## Volume per atom and density of crystals of space group Pmmn that contain cobalt

Here the volume per atom and density of 10 crystals of space group Pmmn that contain cobalt are shown. Each value was calculated in MACE, with MACE-MPA-0 as the method.

```
crystal	volume per atom (Å³)	density (g/cm³)
MgCo2O4	10.033	4.87
CoNi	10.905	8.96
CoSi	11.065	6.53
AlCo3	11.458	7.38
AlCo	12.327	5.79
CoNiSi4	13.154	4.84
CoNiIr2Ru4	13.378	14.06
CoRuSi4	13.987	5.39
CoAg	14.655	9.45
SrCo2AsP	17.509	5.91
```

The highest density in the table is found for CoNiIr2Ru4 (14.06 g/cm³), and the lowest density for CoNiSi4 (4.84 g/cm³). No clear relation between density and volume per atom can be seen in this table.

The relation used here is simple: density is the mean atomic mass divided by the volume per atom. For a mass in u and a volume in Å³, the value in g/cm³ is found by multiplying by 1.6605. The 3 crystals that contain nickel have a mean density of 9.29 g/cm³. For the others, a mean of 6.47 g/cm³ is found.